**Summary of mean nearest-neighbour distance, surface energy and work function for films that contain palladium**

Calculations with PBEsol, carried out in GPAW, provide the mean nearest-neighbour distance, surface energy and work function of the 14 films that contain palladium listed below.

```
crystal          crystal structure    film  mean nearest-neighbour distance (Å)  surface energy (J/m²)  work function (eV)
Pd2SiGe(100)                  P2_1   4.9 Å                                 2.46                  0.777                4.62
AuPdSn2(11-20)               P-3m1   4.2 Å                                 2.69                  0.836                4.42
SrGa2CdPd(100)              P4/nmm   4.4 Å                                 2.67                  0.909                3.14
NiAuPdSn(11-20)               P3m1   4.0 Å                                 2.51                  1.128                4.69
PdGe(010)                     Pnma   3.5 Å                                 2.51                  1.167                4.79
PdSn(010)                     Pnma   7.8 Å                                 2.65                  1.242                4.48
NiPdGe(001)                 P4/nmm  12.4 Å                                 2.42                  1.282                4.44
AlPd(110)                CsCl type  10.8 Å                                 2.58                  1.383                4.81
Ag3Pd(11-20)                 P-6m2   4.2 Å                                 2.73                  1.385                4.54
Pd5PtGe3(010)                 Amm2   5.8 Å                                 2.47                  1.566                4.71
CoPdGe(100)                 P4/nmm   5.4 Å                                 2.39                  1.852                4.75
CuPd3(100)                  I4/mmm   7.6 Å                                 2.64                  1.891                5.10
Co3Pd(110)                    Pmmm   6.2 Å                                 2.42                  2.140                5.14
Fe2CoPd(001)                  Cmcm   6.1 Å                                 2.45                  2.171                4.84
```

The work function ranges from 3.14 eV for SrGa2CdPd(100) to 5.14 eV for Co3Pd(110). The data indicate that surface energy and work function tend to increase together. A higher surface energy is mostly accompanied by a larger work function. The tendency is not followed by Ag3Pd(11-20) and PdGe(010). Here Ag3Pd(11-20) has the higher surface energy, 1.385 J/m² compared with 1.167 J/m², while its work function of 4.54 eV is smaller than the value of 4.79 eV for PdGe(010).